### Electron affinity, band gap and ionisation energy of sheets that contain selenium

The following table summarizes the electron affinity, band gap and ionisation energy of 8 sheets that contain selenium, as calculated with VASP at the revTPSS level. The crystal structures had been relaxed beforehand with PBE+D3(BJ).

| crystal | form | electron affinity (eV) | band gap (eV) | ionisation energy (eV) |
|---|---|---|---|---|
| WSe2 | 4 layers | 3.9 | 1.0 | 4.87 |
| GeSn2Se6 | 2 layers | 5.5 | 0.3 | 5.86 |
| Ga3In3Te2Se4 | single layer | 4.0 | 1.6 | 5.58 |
| MoSe2 | 4 layers | 4.2 | 0.8 | 5.00 |
| HfSe2 | parallel, Se over Se | 5.1 | 0.4 | 5.56 |
| WMoSe4 | 2 layers | 3.9 | 1.1 | 5.08 |
| Zr2Se3S | single layer | 5.3 | 0.5 | 5.76 |
| InSe | 2 layers | 4.5 | 1.2 | 5.75 |

In most cases, the electron affinity is smaller where the band gap is larger. A deviation is observed for InSe compared with WSe2. Its band gap is larger (1.2 eV against 1.0 eV), but its electron affinity (4.5 eV) is larger than that of WSe2 (3.9 eV). The band gap ranges from 0.3 eV for GeSn2Se6 to 1.6 eV for Ga3In3Te2Se4.